# Crystals that contain calcium compared by elastic constant C33 and effective electron mass

Using LDA in SIESTA, elastic constant C33 and effective electron mass were calculated for 9 crystals that contain calcium, and the table gives the results.

| crystal | structure | C33 (GPa) | electron mass (mₑ) |
|---|---|---|---|
| CaPbSe2 | R-3m | 91 | 0.19 |
| CaAg2GeO4 | I-42m | 112 | 0.22 |
| Ca2SbI | P3m1 | 58 | 0.61 |
| NaCaP | P-62m | 109 | 0.29 |
| Ca2BiI | P3m1 | 54 | 0.60 |
| Ca2PI | P3m1 | 78 | 0.70 |
| CaMg2Bi2 | P-3m1 | 68 | 0.05 |
| Ca4SbPO | I4mm | 95 | 0.21 |
| CaP2C | R-3m | 77 | 0.17 |

No clear link between the elastic constant C33 and the effective electron mass can be seen here. The elastic constant C33 hardly separates Ca2PI (78 GPa) from CaP2C (77 GPa). Their effective electron mass, however, does: 0.70 mₑ for Ca2PI and 0.17 mₑ for CaP2C. Looking at the elastic constant C33 alone, the range runs from 54 GPa for Ca2BiI to 112 GPa for CaAg2GeO4.